# Table of lattice parameter a, density of states near the Fermi level and lattice parameter b across crystals of space group Cmcm

Using MS-B86bl in VASP, we computed the lattice parameter a, density of states near the Fermi level and lattice parameter b of 7 crystals of space group Cmcm. The table summarizes what came out.

| crystal | a (Å) | DOS within 0.2 eV of the Fermi level (states/eV per atom) | b (Å) |
|---|---|---|---|
| NbB | 3.30 | 0.2 | 8.72 |
| HfGe | 3.73 | 0.3 | 9.99 |
| TiGe | 3.59 | 0.4 | 9.61 |
| YGe | 4.30 | 0.5 | 10.75 |
| TiB | 3.29 | 0.5 | 8.49 |
| HfB | 3.51 | 0.5 | 9.11 |
| TaGe | 3.27 | 0.6 | 9.40 |

The table shows a positive tendency between lattice parameter a and lattice parameter b. A larger lattice parameter a mostly comes with a larger lattice parameter b. When NbB and TaGe are compared, the tendency is reversed: NbB has the larger lattice parameter a, 3.30 Å against 3.27 Å, yet its lattice parameter b is smaller, 8.72 Å against 9.40 Å. Group the rows into the 4 crystals that contain germanium and the rest. The first group has a mean lattice parameter a of 3.72 Å, the second a mean of 3.37 Å. Of the crystals listed, YGe has the largest lattice parameter a (4.30 Å) and TaGe has the smallest lattice parameter a (3.27 Å).